**Calculated maximum zone-centre phonon frequency without LO shift, lattice parameter c and lattice parameter b of crystals of space group Pca2_1**

Using PBEsol as implemented in VASP, we computed the maximum zone-centre phonon frequency without LO shift, lattice parameter c and lattice parameter b of 9 crystals of space group Pca2_1. The table below summarizes these values.

| crystal | max. phonon at Γ, no LO shift (cm⁻¹) | c (Å) | b (Å) |
|---|---|---|---|
| IrSbSe | 238.19 | 6.19 | 6.1852 |
| HfS2 | 383.33 | 6.07 | 5.9667 |
| ZrSe2 | 244.91 | 6.38 | 6.3355 |
| HfO2 | 736.33 | 5.02 | 4.9983 |
| IrSbTe | 208.96 | 6.40 | 6.4086 |
| ZrS2 | 376.82 | 6.08 | 6.0141 |
| HfSe2 | 236.15 | 6.38 | 6.2837 |
| ZrO2 | 711.89 | 5.07 | 5.0541 |
| IrSbS | 362.19 | 6.03 | 6.0225 |

Among these crystals, HfO2 has the highest maximum zone-centre phonon frequency without LO shift at 736.33 cm⁻¹, while IrSbTe has the lowest at 208.96 cm⁻¹. The lattice parameter b and the maximum zone-centre phonon frequency without LO shift largely run against each other, so a larger lattice parameter b mostly comes with a lower maximum zone-centre phonon frequency without LO shift. An exception is ZrSe2: its lattice parameter b is larger than that of IrSbSe (6.3355 Å against 6.1852 Å), yet its maximum zone-centre phonon frequency without LO shift is higher (244.91 cm⁻¹ against 238.19 cm⁻¹). The mean maximum zone-centre phonon frequency without LO shift is 239.75 cm⁻¹ among the 3 crystals that contain selenium and 463.25 cm⁻¹ among the rest.